# Films that contain oxygen with their computed ionisation energy, electron affinity and band gap

Listed are 16 films that contain oxygen together with their ionisation energy, electron affinity and band gap. The numbers come from calculations with PBE, run in CP2K. Be aware that the structures were not relaxed with the same method. The relaxation was done earlier with PBEsol.

```
crystal         crystal structure    film  ionisation energy (eV)  electron affinity (eV)  band gap (eV)
WO3(100)                   P4/ncc  13.2 Å                    8.67                   7.592          1.081
V2O5(010)                    Pmmn  17.5 Å                    6.61                   5.551          1.062
HfSnO4(010)                P2_1/c   4.8 Å                    7.72                   5.313          2.407
V2CdO6(010)                  C2/m   3.5 Å                    7.63                   5.141          2.490
GeO2(0001)                 P3_221  19.0 Å                    8.37                   4.971          3.396
BiVO4(001)                 I4_1/a   5.8 Å                    7.29                   4.644          2.644
HfTiO4(100)               P-42_1m   9.4 Å                    7.55                   4.606          2.940
Cu2O(111)                   Pn-3m  12.2 Å                    4.78                   4.304          0.473
ZnO(001)                rock salt  12.8 Å                    5.11                   4.288          0.817
TaAlO4(010)                  C2/c  15.0 Å                    7.04                   3.942          3.097
Sc2O3(0001)                  R-3c   7.1 Å                    8.48                   3.614          4.867
Mg3ZnO4(010)                 C2/m   6.0 Å                    4.86                   3.398          1.465
Li2ScInO4(100)              I-4m2  10.6 Å                    5.35                   2.722          2.628
Sc2CO(11-20)                P-6m2   7.5 Å                    2.80                   2.530          0.271
MgHf2O5(001)                 Cmcm  15.5 Å                    5.45                   1.640          3.808
La2O3(11-20)                P-3m1   5.9 Å                    3.54                   1.187          2.350
```

The ionisation energy mostly follows the electron affinity. Crystals whose electron affinity is larger generally show a higher ionisation energy. V2O5(010) runs against this trend. Its electron affinity is larger than that of Sc2O3(0001) (5.551 eV against 3.614 eV), yet its ionisation energy is lower (6.61 eV against 8.48 eV). The 3 crystals that contain scandium have a mean electron affinity of 2.955 eV. The others average 4.352 eV.